### Density and elastic constant C12 of crystals that contain platinum

The table below lists the density and elastic constant C12 of 19 crystals that contain platinum. All values were calculated with PET-OMat-S in UPET.

| crystal | structure | density (g/cm³) | C12 (GPa) |
|---|---|---|---|
| MnFe6CoPt2 | P4mm | 11.22 | 120.08 |
| Fe3Co2Pt3 | P-4m2 | 13.69 | 130.44 |
| Ta2PtW | P4/mmm | 18.12 | 154.60 |
| YPt4B | P6/mmm | 14.87 | 125.01 |
| TiPt | CsCl type | 12.59 | 188.39 |
| Hf4PtSnC4 | P3m1 | 10.10 | 94.93 |
| Ni6PdPt | P4/mmm | 11.25 | 159.60 |
| Mn3PtRu2Sb3 | P3m1 | 8.95 | 101.78 |
| ZnPtP2 | R3m | 6.78 | 101.09 |
| Ti2Pt2SiGe | R3m | 9.29 | 117.69 |
| MgTiPt2 | P4/mmm | 12.11 | 98.06 |
| Pd2Pt7 | P-31m | 18.76 | 198.01 |
| MnGaPtRu | F-43m | 12.31 | 151.96 |
| Al4CoNiPt2 | P4/mmm | 9.55 | 110.64 |
| Ag4Pt | Im-3m | 9.09 | 69.50 |
| MnFe6PdPt2 | P4mm | 11.37 | 101.75 |
| Ni2CuPt | P3m1 | 12.42 | 148.67 |
| FeNiPt | P3m1 | 13.13 | 143.24 |
| NbInPt | half-Heusler | 10.78 | 113.82 |

I found that a higher density usually went together with a higher elastic constant C12. YPt4B and Ni6PdPt went against this. With 14.87 g/cm³, YPt4B had a higher density than Ni6PdPt, which had 11.25 g/cm³. Even so, the elastic constant C12 of YPt4B, 125.01 GPa, was lower than that of Ni6PdPt, 159.60 GPa. At the top end, the density of Pd2Pt7 was 18.76 g/cm³. At the bottom end was ZnPtP2, with a density of 6.78 g/cm³. Although the density of MgTiPt2 (12.11 g/cm³) was very close to that of MnGaPtRu (12.31 g/cm³), the elastic constant C12 was clearly different: 98.06 GPa for MgTiPt2 and 151.96 GPa for MnGaPtRu.